# Calculated Fermi velocity and density of states near the Fermi level for crystals of the CdI2 type

This table holds calculated Fermi velocity and density of states near the Fermi level for 10 crystals of the CdI2 type. The method is revPBE, and the program is FLEUR MaX-R8.1. Structure relaxation was done separately, with PBE. Mean atomic mass comes straight from the formula, not from the calculations.

```
crystal  mean Fermi velocity (×10⁵ m/s)  mean atomic mass (u)  DOS within 0.2 eV of the Fermi level (states/eV per atom)
Ni2Pd                             2.532                    75                                                       1.65
Pt2Rh                             3.530                   164                                                       1.92
LiSi2                             5.524                    21                                                       0.39
BaSi2                             5.603                    64                                                       0.33
SrSi2                             6.119                    48                                                       0.20
CaSi2                             6.339                    32                                                       0.18
LiCu2                             9.271                    45                                                       0.30
LiAg2                            10.979                    74                                                       0.30
LiAu2                            11.753                   134                                                       0.26
Ag2Au                            12.847                   138                                                       0.28
```

Crystals with a higher Fermi velocity mostly have a lower density of states near the Fermi level. Compare LiAg2 and SrSi2. The Fermi velocity of LiAg2 is higher, 10.979 ×10⁵ m/s against 6.119 ×10⁵ m/s, but its density of states near the Fermi level is higher: 0.30 states/eV per atom against 0.20 states/eV per atom. The density of states near the Fermi level ranges from 0.18 states/eV per atom for CaSi2 up to 1.92 states/eV per atom for Pt2Rh.